## A comparison of minimum direct gaps across crystals that contain carbon

For 14 crystals that contain carbon, the minimum direct gaps were calculated with TASK, using VASP 6.6.1, and the results are collected in the following table. Relaxation of the crystal structures was carried out in advance with r2SCAN+D3(BJ). It should be kept in mind that the mean atomic mass is determined by the formula, not by the calculations.

| crystal | structure | mean atomic mass (u) | minimum direct gap (eV) |
|---|---|---|---|
| TeH5C9ClO | P-1 | 17.19 | 1.150 |
| C8NCl4 | P-1 | 19.38 | 1.392 |
| H11C19 | P2_1/c | 7.98 | 1.647 |
| H4C5 | P2_1/c | 7.12 | 3.744 |
| H5C9SClO | P-1 | 11.57 | 1.604 |
| LiC2N3 | Cmcm | 12.16 | 5.328 |
| H5C9Cl | P-1 | 9.91 | 1.477 |
| H2C9S2N2Cl2 | P-1 | 16.07 | 1.569 |
| H3C3S | P2_1/c | 10.16 | 1.975 |
| H4C8N | P-1 | 8.78 | 1.817 |
| CuC2N3 | Cmcm | 21.60 | 2.937 |
| AgC2N3 | Cmcm | 28.99 | 4.108 |
| HC2 | P2_1/c | 8.34 | 2.964 |
| AuC2N3 | Cmcm | 43.84 | 3.210 |

No clear relation between the mean atomic mass and the minimum direct gap is evident in this table. No regular progression of the minimum direct gap is seen when a single element is replaced by heavier members of its group: CuC2N3 2.937 eV, AgC2N3 4.108 eV, AuC2N3 3.210 eV.